Calculated density of states near the Fermi level and net spin moment per atom of crystals that contain tellurium

This table contains 19 crystals that contain tellurium together with their density of states near the Fermi level and net spin moment per atom. None of the values were taken from elsewhere, since I calculated all of them with PBEsol in GPAW.

| crystal | DOS within 0.2 eV of the Fermi level (states/eV per atom) | net moment per atom (μB) |
|---|---|---|
| Cr2TeSe (Amm2) | 0.69 | 0.000 |
| InFe2AgTe4 (I-42m) | 0.88 | 0.000 |
| Cr2Te3 (R-3) | 0.30 | 0.021 |
| Co3Ge2Te2 (R-3m) | 1.00 | 0.077 |
| SrCoTeO (Cmcm) | 0.57 | 0.200 |
| MnCrTeS (P3m1) | 0.56 | 0.225 |
| GaIn2FeTe6 (P-6m2) | 0.61 | 0.272 |
| NbCr2AlTe6 (R3) | 0.45 | 0.422 |
| TaCrTe4 (Cmmm) | 0.59 | 0.453 |
| Ga2FeTe4 (P-42m) | 0.38 | 0.561 |
| V2TeO2 (I4_1md) | 0.86 | 0.566 |
| CrAgTe2 (R3m) | 0.19 | 0.753 |
| CrAgTe2 (P-3m1) | 0.29 | 0.772 |
| ZnFeTe2 (R3m) | 1.33 | 0.852 |
| Co3TeO6 (R3) | 0.92 | 0.901 |
| RbMnTe2 (I-4m2) | 0.40 | 1.000 |
| CrGeTe2 (Pnnm) | 0.28 | 1.001 |
| VCr2Te4 (C2/m) | 0.60 | 1.069 |
| Mn3FeTe4 (P-3m1) | 0.78 | 1.516 |

As far as this table shows, the density of states near the Fermi level does not follow the net spin moment per atom in any obvious way. The net spin moment per atom is almost equal for Ga2FeTe4 (0.561 μB) and V2TeO2 (0.566 μB). Their density of states near the Fermi level, however, differs clearly: 0.38 states/eV per atom for Ga2FeTe4 and 0.86 states/eV per atom for V2TeO2.